**Computed band gap, effective hole mass and mean nearest-neighbour distance in crystals of space group Pnma**

For this exercise I calculated the band gap, effective hole mass and mean nearest-neighbour distance of 10 crystals of space group Pnma with r2SCAN, running VASP 6.6.1, and collected the results in the table below. Unlike the other columns, the mean atomic mass needs no calculation beyond the formula.

| crystal | band gap (eV) | hole mass (mₑ) | mean atomic mass (u) | mean nearest-neighbour distance (Å) |
|---|---|---|---|---|
| Sr2Si | 0.62 | 0.4 | 67.8 | 3.2045 |
| TlPbCl3 | 3.29 | 0.9 | 103.6 | 2.9520 |
| BiSeI | 1.87 | 1.2 | 138.3 | 2.8891 |
| BiSeBr | 1.94 | 1.4 | 122.6 | 2.8446 |
| BiSeCl | 2.01 | 1.5 | 107.8 | 2.8103 |
| CsPbBr3 | 3.29 | 1.6 | 116.0 | 3.1169 |
| CaZrO3 | 2.84 | 1.6 | 35.9 | 2.1112 |
| SrGaBO4 | 4.29 | 2.0 | 33.2 | 1.6701 |
| GaPbBO4 | 3.64 | 2.9 | 50.2 | 1.6652 |
| Ca2SiO4 | 4.75 | 3.4 | 24.6 | 1.8309 |

No crystal in the table has an effective hole mass above that of Ca2SiO4 (3.4 mₑ) or below that of Sr2Si (0.4 mₑ). On the whole, effective hole mass rises with band gap in this table, though not in every case.

There are exceptions, such as TlPbCl3 and BiSeCl: TlPbCl3 has the larger band gap (3.29 eV against 2.01 eV), yet its effective hole mass is smaller (0.9 mₑ against 1.5 mₑ). Take the series BiSeCl 1.5 mₑ, BiSeBr 1.4 mₑ, BiSeI 1.2 mₑ. One element goes down its group step by step, and each step lowers the effective hole mass. Averaged over the 4 crystals that contain oxygen, the effective hole mass is 2.5 mₑ, against 1.2 mₑ for the rest.